**Crystals of space group Cm: density and volume per atom**

The table lists the density and volume per atom of 7 crystals of space group Cm, calculated with LDA in SIESTA. The mean atomic mass was not calculated with the method above. It follows from the chemical formula.

| crystal | mean atomic mass (u) | density (g/cm³) | volume per atom (Å³) |
|---|---|---|---|
| In4SbAs3 | 101 | 5.7 | 29.3 |
| TaMoAs4 | 96 | 9.4 | 17.0 |
| Rb3Ge3I6Br2Cl | 95 | 4.5 | 34.9 |
| Cd2Sn2SeS3 | 80 | 6.0 | 22.2 |
| Ta2WMoS8 | 75 | 7.2 | 17.4 |
| VWMo2SeO7 | 51 | 7.0 | 12.1 |
| Mg2SiGeO6 | 25 | 4.3 | 9.5 |

Crystals with a higher mean atomic mass mostly have a larger volume per atom as well. Compared with Cd2Sn2SeS3, TaMoAs4 has a higher mean atomic mass (96 u against 80 u) but a smaller volume per atom (17.0 Å³ against 22.2 Å³), which runs against the trend. With a mean atomic mass of 96 u, TaMoAs4 is very close to Rb3Ge3I6Br2Cl (95 u), but its volume per atom of 17.0 Å³ differs clearly from the 34.9 Å³ of Rb3Ge3I6Br2Cl.